What follows is a table of 8 films with (100) faces together with their surface energy and mean nearest-neighbour distance. The values are not measured but calculated, using PET-MAD-S 1.6 as implemented in UPET.

```
crystal        crystal structure    film  surface energy (J/m²)  mean nearest-neighbour distance (Å)
InAu3(100)                  Pmmn   9.4 Å                    0.7                               2.9427
TiPtSi2(100)              Pmn2_1   8.1 Å                    1.4                               2.5018
TaMoN(100)                P4/nmm   7.7 Å                    3.4                               2.1147
V3B4(100)                   Immm   7.4 Å                    4.1                               1.9315
Al2Pt(100)                I4/mcm  15.2 Å                    1.6                               2.5715
Zn3Ru(100)                I4/mmm   7.4 Å                    1.7                               2.5507
TaWMo(100)                  Fmm2   6.3 Å                    3.6                               2.6161
PdSn2Pb2(100)               P2/c  12.0 Å                    0.3                               2.8182
```

The mean nearest-neighbour distances range from 1.9315 Å for V3B4(100) up to 2.9427 Å for InAu3(100). A tendency can be seen between the two properties, in that a larger mean nearest-neighbour distance usually comes with a lower surface energy. A departure from this tendency is seen for TaWMo(100) and TiPtSi2(100). Of the two, TaWMo(100) has the larger mean nearest-neighbour distance, 2.6161 Å compared with 2.5018 Å, whereas its surface energy, 3.6 J/m², is higher than the 1.4 J/m² of TiPtSi2(100).